**Degree of spin polarisation near the Fermi level and maximum atomic spin moment across crystals of four elements**

For 16 crystals of four elements, the degree of spin polarisation near the Fermi level and maximum atomic spin moment were calculated with PBE using the unnamed code, and the results are collected below. Keep in mind that the mean atomic mass comes straight from the formula, not from the calculations.

```json
[
  {"crystal": "MnCrAlSb (P2_1)", "mean atomic mass (u)": 63.9, "degree of spin polarisation (%)": 2.8, "max. spin moment of an atom (μB)": 2.075},
  {"crystal": "KGdRu2S6 (P4/mmm)", "mean atomic mass (u)": 59.1, "degree of spin polarisation (%)": 3.5, "max. spin moment of an atom (μB)": 6.893},
  {"crystal": "Fe2SnPbO6 (P4/mmm)", "mean atomic mass (u)": 53.4, "degree of spin polarisation (%)": 4.0, "max. spin moment of an atom (μB)": 2.667},
  {"crystal": "TaVCN (Pmm2)", "mean atomic mass (u)": 64.5, "degree of spin polarisation (%)": 4.4, "max. spin moment of an atom (μB)": 0.079},
  {"crystal": "NaLaRu2O6 (Fm-3m)", "mean atomic mass (u)": 46.0, "degree of spin polarisation (%)": 4.8, "max. spin moment of an atom (μB)": 0.859},
  {"crystal": "CuAuPtRu (Pmm2)", "mean atomic mass (u)": 139.2, "degree of spin polarisation (%)": 9.4, "max. spin moment of an atom (μB)": 0.486},
  {"crystal": "Al2Fe3Mo3C2 (P-4m2)", "mean atomic mass (u)": 53.3, "degree of spin polarisation (%)": 20.1, "max. spin moment of an atom (μB)": 1.717},
  {"crystal": "Zr2Ti2VN5 (Immm)", "mean atomic mass (u)": 39.9, "degree of spin polarisation (%)": 24.4, "max. spin moment of an atom (μB)": 1.236},
  {"crystal": "MnCoPd3Pt3 (P-4m2)", "mean atomic mass (u)": 127.3, "degree of spin polarisation (%)": 24.7, "max. spin moment of an atom (μB)": 3.855},
  {"crystal": "Ta2MnCrW2 (C2/m)", "mean atomic mass (u)": 139.4, "degree of spin polarisation (%)": 27.6, "max. spin moment of an atom (μB)": 0.933},
  {"crystal": "Ta4Fe2IrOs (R-3m)", "mean atomic mass (u)": 152.2, "degree of spin polarisation (%)": 28.3, "max. spin moment of an atom (μB)": 1.803},
  {"crystal": "Ca2RuSnO6 (P4/mmm)", "mean atomic mass (u)": 39.6, "degree of spin polarisation (%)": 33.7, "max. spin moment of an atom (μB)": 1.030},
  {"crystal": "Co3RuSi3Ge (R3)", "mean atomic mass (u)": 54.3, "degree of spin polarisation (%)": 54.9, "max. spin moment of an atom (μB)": 0.316},
  {"crystal": "SrVCdO4 (I4mm)", "mean atomic mass (u)": 45.0, "degree of spin polarisation (%)": 80.4, "max. spin moment of an atom (μB)": 0.630},
  {"crystal": "Mn2HgIr4Ge (R-3m)", "mean atomic mass (u)": 144.0, "degree of spin polarisation (%)": 87.0, "max. spin moment of an atom (μB)": 3.416},
  {"crystal": "MnBiSO2 (P4mm)", "mean atomic mass (u)": 65.6, "degree of spin polarisation (%)": 100.0, "max. spin moment of an atom (μB)": 3.185}
]
```

The mean atomic mass does not follow the degree of spin polarisation near the Fermi level in any clear way here. The highest degree of spin polarisation near the Fermi level belongs to MnBiSO2, and the lowest to MnCrAlSb.